**Crystals that contain oxygen: elastic constant C33, elastic constant C12 and volume per atom**

The table lists the elastic constant C33, elastic constant C12 and volume per atom of 9 crystals that contain oxygen, as calculated with MACE-MPA-0 in MACE.

```
crystal,C33 (GPa),C12 (GPa),volume per atom (Å³)
LaSc3O6 (R3),167.5,125.0,13.0
CaTiSeO2 (P4/mmm),128.6,114.4,16.0
Sr3HfSnO7 (I4mm),248.0,55.1,14.8
SrCaO2 (P-6m2),246.1,76.3,15.9
LaGdO3 (P3m1),145.5,127.8,15.5
ZnAl2SnO6 (P-6m2),65.3,394.8,11.7
SrSc2PbO6 (P4/mmm),236.5,88.6,14.1
CaCd2PbO4 (P4/mmm),114.8,128.2,15.6
ZrCoO3 (R-3),214.1,145.4,12.1
```

Among the crystals listed, Sr3HfSnO7 has the highest elastic constant C33, at 248.0 GPa, and ZnAl2SnO6 the lowest, at 65.3 GPa. Crystals with a higher elastic constant C33 tend to have a lower elastic constant C12.

This tendency is not followed by ZrCoO3 and CaTiSeO2. Although ZrCoO3 has the higher elastic constant C33 (214.1 GPa against 128.6 GPa), its elastic constant C12 is higher (145.4 GPa against 114.4 GPa). The 3 crystals that contain strontium have a mean elastic constant C33 of 243.5 GPa, the others one of 139.3 GPa.